The table lists 14 crystals of space group C2/m together with their Young's modulus and bulk modulus, calculated with PET-OMat-S in UPET.

```
crystal        Young's modulus (GPa)  bulk modulus (GPa)
Fe4Ni                         181.66              155.66
Co2AuBiO4                     155.93              150.59
Hf3VO8                        262.33              207.72
Ni2Mo3                        235.20              230.69
Mg                             44.24               29.93
Ba2SrCaLi4Bi4                  50.98               27.95
Li3TiAl2O6                    184.73              132.79
Pb2SeS                         63.01               49.05
Pb5TeS4                        63.36               45.53
SiSn                           84.95               53.36
TaW2Mo                        266.41              257.98
Ta5WC6                        449.83              328.27
TaNb3P4                       153.39              165.69
Li2FeCoO4                     159.80              115.42
```

A higher bulk modulus goes, as a rule, with a higher Young's modulus. The tendency does not hold for TaNb3P4 and Li3TiAl2O6. With a bulk modulus of 165.69 GPa, TaNb3P4 exceeds Li3TiAl2O6 (132.79 GPa), but the Young's modulus of TaNb3P4, 153.39 GPa, is lower than that of Li3TiAl2O6, 184.73 GPa. The bulk modulus ranges from 27.95 GPa for Ba2SrCaLi4Bi4 to 328.27 GPa for Ta5WC6.